For 11 crystals of space group C2/m, the table gives the maximum atomic spin moments that HSE06 calculations in the unnamed plane-wave code yield. A relaxation with PBEsol precedes these calculations and supplies the structures. The mean atomic mass in the table follows from the formula rather than from the calculations.

```
crystal     max. spin moment of an atom (μB)  mean atomic mass (u)
TiV3O8                                  0.82                  27.4
Li4NbCu3O8                              1.00                  27.5
Na2Cu2TeO6                              0.73                  36.1
Na2Cu2WO6                               0.72                  41.2
Er2Si2O7                                2.97                  45.7
TiVSn2S8                                0.96                  49.4
CsCrCl3                                 3.43                  58.3
HfVSn2S8                                0.95                  60.3
Hf3CrN4                                 2.11                  80.4
Mn2CrTe3                                4.33                  90.8
Cr3Te4                                  3.54                  95.2
```

As a rule, the maximum atomic spin moment is larger where the mean atomic mass is higher. HfVSn2S8 runs against this tendency: its mean atomic mass is higher than that of Er2Si2O7 (60.3 u against 45.7 u), yet its maximum atomic spin moment is smaller (0.95 μB against 2.97 μB). Compare Na2Cu2WO6 with TiV3O8 as well. Here the higher mean atomic mass belongs to Na2Cu2WO6 (41.2 u, while TiV3O8 has 27.4 u), and still Na2Cu2WO6 shows a smaller maximum atomic spin moment, namely 0.72 μB against 0.82 μB. On average, the maximum atomic spin moment is 3.35 μB for the 4 crystals that contain chromium and 1.16 μB for the rest.